For 10 crystals that contain germanium, the mean nearest-neighbour distance, bulk modulus and minimum optical phonon frequency were computed at the PET-OMat-S level in UPET 0.3.1 and are listed here.

| crystal | structure | mean nearest-neighbour distance (Å) | bulk modulus (GPa) | min. optical phonon at Γ (cm⁻¹) |
|---|---|---|---|---|
| Ge2Sn3C | Imm2 | 2.287 | 56.92 | 55.68 |
| Co8Si7Ge | Pm | 2.288 | 176.08 | 100.06 |
| NiRuSiGe | P2_1/m | 2.382 | 163.28 | 103.37 |
| Co2NiPtGe8 | C2/m | 2.459 | 118.84 | 61.39 |
| SiGe9 | I-4m2 | 2.477 | 58.18 | 62.39 |
| Pd2Pt4Si2Ge | Immm | 2.484 | 171.85 | 62.43 |
| W3MoSi7Ge | Imm2 | 2.606 | 204.79 | 145.87 |
| W2MoSi5Ge | Cm | 2.608 | 202.33 | 128.06 |
| ZrPdGe2 | Pmc2_1 | 2.622 | 112.57 | 50.24 |
| Ge2Pb3Se5 | R-3m | 2.960 | 47.98 | -64.56 |

At the top of the range for mean nearest-neighbour distance was Ge2Pb3Se5 with 2.960 Å. At the bottom was Ge2Sn3C with 2.287 Å. In this table, the mean nearest-neighbour distance and the minimum optical phonon frequency showed no clear relation to each other. With almost equal mean nearest-neighbour distances (2.606 Å and 2.622 Å), W3MoSi7Ge and ZrPdGe2 still came out with clearly different minimum optical phonon frequencies, 145.87 cm⁻¹ and 50.24 cm⁻¹. The table gave imaginary frequencies with a minus sign. Where these occurred, the structure in this form was not stable.